I computed the mean nearest-neighbour distance, ionisation energy and effective hole mass for 11 sheets that contain selenium with PBE+D3(BJ), using the unnamed code, and collect the results in the following table.

```json
[
  {"crystal": "SnSeS", "form": "3 layers", "mean nearest-neighbour distance (Å)": 2.64, "ionisation energy (eV)": 6.08, "hole mass (mₑ)": 0.5},
  {"crystal": "GaInTeSe", "form": "single layer", "mean nearest-neighbour distance (Å)": 2.64, "ionisation energy (eV)": 5.45, "hole mass (mₑ)": 0.2},
  {"crystal": "Zr2HfSe6", "form": "2 layers", "mean nearest-neighbour distance (Å)": 2.67, "ionisation energy (eV)": 5.47, "hole mass (mₑ)": 0.2},
  {"crystal": "GaSe", "form": "3 layers", "mean nearest-neighbour distance (Å)": 2.46, "ionisation energy (eV)": 5.30, "hole mass (mₑ)": 1.8},
  {"crystal": "In2Se3", "form": "single layer", "mean nearest-neighbour distance (Å)": 2.61, "ionisation energy (eV)": 5.42, "hole mass (mₑ)": 0.4},
  {"crystal": "MoSe2", "form": "3 layers", "mean nearest-neighbour distance (Å)": 2.53, "ionisation energy (eV)": 4.96, "hole mass (mₑ)": 0.9},
  {"crystal": "ZnCd3Se4", "form": "single layer", "mean nearest-neighbour distance (Å)": 2.63, "ionisation energy (eV)": 6.08, "hole mass (mₑ)": 0.7},
  {"crystal": "Zr3HfSe8", "form": "2 layers", "mean nearest-neighbour distance (Å)": 2.68, "ionisation energy (eV)": 5.49, "hole mass (mₑ)": 0.2},
  {"crystal": "MoTeSe", "form": "2 layers", "mean nearest-neighbour distance (Å)": 2.60, "ionisation energy (eV)": 4.08, "hole mass (mₑ)": 1.3},
  {"crystal": "PtSnSe2S2", "form": "3 layers", "mean nearest-neighbour distance (Å)": 2.48, "ionisation energy (eV)": 5.31, "hole mass (mₑ)": 0.3},
  {"crystal": "WSeS", "form": "single layer", "mean nearest-neighbour distance (Å)": 2.45, "ionisation energy (eV)": 5.31, "hole mass (mₑ)": 0.5}
]
```

Crystals with a larger mean nearest-neighbour distance mostly have a higher ionisation energy as well. One counterexample is MoTeSe compared with WSeS. Its mean nearest-neighbour distance is larger (2.60 Å versus 2.45 Å), while its ionisation energy is lower (4.08 eV versus 5.31 eV). A further exception is Zr2HfSe6 against ZnCd3Se4: Zr2HfSe6 has the larger mean nearest-neighbour distance (2.67 Å versus 2.63 Å), but its ionisation energy is lower, at 5.47 eV compared with 6.08 eV.